Calculated maximum shift of a host atom, defect formation energy and outward shift of the neighbours across point defects in crystals that contain oxygen

The table lists the maximum shift of a host atom, defect formation energy and outward shift of the neighbours of 13 point defects in crystals that contain oxygen, which we calculate with SevenNet-0 in SevenNet 0.13.0.

| crystal | crystal structure | defect | max. shift of a host atom (Å) | defect formation energy (eV) | mean outward shift of neighbours (Å) |
|---|---|---|---|---|---|
| LaYO3 | P3m1 | La vacancy, cell of 29 atoms | 0.7 | 11.618 | 0.33 |
| Zn3BeO4 | I-42m | Be vacancy, cell of 31 atoms | 0.2 | 8.141 | 0.23 |
| Zr3NbO8 | Pmm2 | Zr vacancy (site 1 of 2), cell of 23 atoms | 1.3 | 8.486 | 0.18 |
| La2Ti2O7 | Cmc2_1 | La vacancy (7-fold site), cell of 43 atoms | 0.4 | 11.902 | 0.16 |
| Sc3AlO6 | R3 | O vacancy (site 2 of 2), cell of 39 atoms | 0.2 | 6.930 | 0.13 |
| LaYAl2O6 | R32 | O vacancy (6-fold site), cell of 39 atoms | 0.3 | 7.454 | 0.08 |
| Zr3TiO8 | I-42m | O vacancy (3-fold site), cell of 23 atoms | 0.3 | 5.773 | 0.07 |
| TaNbO5 | Pmm2 | Ta-on-Nb antisite, cell of 28 atoms | 0.0 | −1.092 | −0.01 |
| Rh2O3 | R-3c | O vacancy, cell of 39 atoms | 0.1 | 1.737 | −0.03 |
| Ba2ZrSnO6 | P4/mmm | O vacancy (next to 2 Sn), cell of 29 atoms | 0.3 | 4.282 | −0.06 |
| Sr2NbRuO6 | I4/m | Nb-on-Sr antisite, cell of 30 atoms | 1.4 | 3.265 | −0.10 |
| TaAsO5 | Pnma | O vacancy (site 1 of 4), cell of 27 atoms | 0.3 | 2.352 | −0.27 |
| CsP2H5O8 | P-1 | O vacancy (site 7 of 8), cell of 31 atoms | 1.0 | 3.475 | −1.01 |

The defect formation energy reaches its maximum for the La vacancy in La2Ti2O7 (11.902 eV) and its minimum for the Ta-on-Nb antisite in TaNbO5 (−1.092 eV). Where the outward shift of the neighbours is larger, the defect formation energy is usually higher too.

One exception involves the Ta-on-Nb antisite in TaNbO5 and the O vacancy in CsP2H5O8. The outward shift of the neighbours of the Ta-on-Nb antisite in TaNbO5 is larger (−0.01 Å against −1.01 Å), but its defect formation energy is lower (−1.092 eV against 3.475 eV). Averaged over the 3 crystals that contain lanthanum, the defect formation energy comes to 10.325 eV, against 4.335 eV for the rest. Each defect is neutral, and its energy counts atoms exchanged with the pure elements.